### Crystals that contain cadmium compared by minimum direct gaps

This table covers 16 crystals that contain cadmium. Its columns hold the minimum direct gaps, which we obtain from PBEsol calculations in Quantum ESPRESSO. The structures come from an earlier relaxation with PBE. The formula fixes the mean atomic mass, so no calculation enters it.

```
crystal     structure  minimum direct gap (eV)  mean atomic mass (u)
Ba2CdB6O12        R-3                      4.5                 30.66
MgAl4CdO8       F-43m                      3.4                 26.62
CdSO4          Pmn2_1                      3.1                 34.74
CsYCdSe3         Cmcm                      2.0                 95.19
VCdAgO4          Pnma                      1.8                 47.89
Mg2ZnCdO4        P4mm                      1.7                 36.30
MgCdS2           R-3m                      1.4                 50.21
Zn3CdS4          P3m1                      1.3                 54.60
CdZnS2           P3m1                      1.2                 60.48
Li2ZnCdP2         R3m                      0.8                 42.27
ZnCdRh4O8       F-43m                      0.6                 51.24
CdSe2            Pa-3                      0.6                 90.12
BaCd2P2         P-3m1                      0.6                 84.82
CdPb2As2       Cmc2_1                      0.5                135.33
BeCd2HgSe4         Pm                      0.3                 93.79
Cd7Te4Se2S         Cm                      0.2                106.23
```

Where the minimum direct gap is larger, the mean atomic mass tends to be lower. The tendency fails for CsYCdSe3 against Li2ZnCdP2: the minimum direct gap of CsYCdSe3 is larger (2.0 eV versus 0.8 eV), and still its mean atomic mass is higher (95.19 u versus 42.27 u).

On average, the minimum direct gap is 2.5 eV for the 6 crystals that contain oxygen and 0.9 eV for the others. We find the largest minimum direct gap for Ba2CdB6O12, at 4.5 eV, and the smallest minimum direct gap for Cd7Te4Se2S, at 0.2 eV.